Shear modulus, elastic constant C44 and density of crystals that contain nickel

The table lists the shear modulus, elastic constant C44 and density of 17 crystals that contain nickel, calculated with PBEsol in VASP.

```
crystal        structure  shear modulus (GPa)  C44 (GPa)  density (g/cm³)
NiPt2Sn           P4/mmm                81.67         82             15.8
LuAlNiRe           F-43m                46.90         57             12.0
Mn2NiPt           P4/mmm                72.62        118             11.6
NiCuRu              I4mm                93.65        136             10.5
In3NiPd             P3m1                49.51         51              9.1
MnNi2Sn          Heusler                40.82         92              9.1
InNi3N             Pm-3m                73.69         64              9.1
Mn2FeNi           P4/mmm                82.89        139              8.3
FeNiSe2            P-3m1                43.59         34              7.9
TiZnNi2          Heusler                56.18        103              7.9
ScNi2Ge2          I4/mmm                43.12         53              7.0
Sc2Ni2SnTe           R3m                66.07         68              6.8
BaNi2AsP            I4mm                34.72         46              6.4
CaNi2        cubic Laves                47.31         54              5.9
Sr2NiCuAs2         P-6m2                41.10         37              5.8
MgNiP       half-Heusler                40.78         38              4.4
K4NiPtH4          P4/mmm                10.77          7              3.5
```

The calculated elastic constant C44 was highest for Mn2FeNi (139 GPa) and lowest for K4NiPtH4 (7 GPa). Crystals with a higher elastic constant C44 mostly had a higher shear modulus as well. One exception was MnNi2Sn: its elastic constant C44 was higher than that of In3NiPd (92 GPa against 51 GPa), yet its shear modulus was lower (40.82 GPa against 49.51 GPa).